**Calculated band gap, effective electron mass and effective hole mass of single layers**

For 6 single layers, the band gap, effective electron mass and effective hole mass were calculated with GPAW 26.7.0 at the GLLB-SC level and are given in the table. Structural relaxation had been carried out beforehand with r2SCAN+D3(BJ).

```
crystal   band gap (eV)  electron mass (mₑ)  hole mass (mₑ)
GaS                3.95               0.549             3.5
MoSe2              2.02               0.500             0.6
WMoTe2S2           1.83               0.474             0.5
MgI2               6.24               0.388             0.6
AlSe               3.00               0.366             0.8
Ga4Se3S            3.41               0.276             3.0
```

The largest effective electron mass in the table is that of GaS, 0.549 mₑ, and the smallest is that of Ga4Se3S, 0.276 mₑ. Comparing the effective electron mass with the band gap for these crystals gives no clear relation. The mean effective electron mass is 0.381 mₑ for the 3 crystals that contain selenium and 0.470 mₑ for all other crystals in the table.